Calculated minimum direct gaps of crystals that contain gallium

For 11 crystals that contain gallium, the minimum direct gaps were calculated with PBE+D3(BJ), using PySCF 2.15.1. The values are collected below. Structural relaxation was done first, with PBEsol, and the calculations here were run on the resulting structures. Mean atomic masses are given for comparison. They follow from the formula and are not an output of the calculations.

| crystal | structure | mean atomic mass (u) | minimum direct gap (eV) |
|---|---|---|---|
| AlGa2N3 | P3m1 | 35 | 2.3 |
| GaN | wurtzite | 42 | 1.9 |
| GaP | wurtzite | 50 | 1.4 |
| Al2GaAs2P | P3m1 | 51 | 1.4 |
| GaInN2 | P3m1 | 53 | 0.3 |
| Ga2AsP | P-4m2 | 61 | 1.1 |
| GaAlAs2 | P-4m2 | 62 | 1.1 |
| AlGa2As3 | P3m1 | 65 | 0.8 |
| Al3GaSb4 | P-4m2 | 80 | 0.9 |
| GaAlSb2 | P-4m2 | 85 | 0.6 |
| AlGa2Sb3 | P3m1 | 89 | 0.4 |

Sorting by mean atomic mass roughly sorts by minimum direct gap as well, but in the opposite direction. Al3GaSb4 and GaInN2 go the other way. Although the mean atomic mass of Al3GaSb4 is higher (80 u versus 53 u), its minimum direct gap of 0.9 eV is larger than the 0.3 eV found for GaInN2. The largest minimum direct gap in the set belongs to AlGa2N3 at 2.3 eV, the smallest to GaInN2 at 0.3 eV.